Mean nearest-neighbour distance and surface energy calculated for films that contain aluminium

For each of 10 films that contain aluminium, the following table gives the mean nearest-neighbour distance and surface energy as calculated with SevenNet-0 in SevenNet 0.13.0.

\begin{tabular}{lrrrr}
\hline
crystal & crystal structure & film & mean nearest-neighbour distance (Å) & surface energy (J/m²) \\
\hline
Ta2AlGa(110) & Pmmm & 4.6 Å & 2.734 & 1.575 \\
AlInCu2O4(010) & C2/m & 4.6 Å & 1.861 & 0.828 \\
AlCo(110) & CsCl type & 12.0 Å & 2.431 & 1.986 \\
TaAlNiRu(110) & P4mm & 4.3 Å & 2.472 & 1.662 \\
AlNi(110) & CsCl type & 18.2 Å & 2.470 & 1.066 \\
InAlN2(010) & Pmn2\_1 & 17.7 Å & 1.970 & 2.704 \\
GaAlN2(100) & P-4m2 & 14.1 Å & 1.901 & 1.915 \\
Y3Al2(100) & P4\_2/mnm & 12.4 Å & 2.994 & 0.906 \\
AlWN2(11-20) & P3m1 & 7.5 Å & 1.914 & 1.020 \\
AlBiO3(11-20) & R-3 & 7.6 Å & 1.934 & 0.614 \\
\hline
\end{tabular}

No clear relation between the surface energy and the mean nearest-neighbour distance is apparent in this table. With 2.994 Å, Y3Al2(100) shows the largest mean nearest-neighbour distance in the table, while the smallest mean nearest-neighbour distance, 1.861 Å, belongs to AlInCu2O4(010).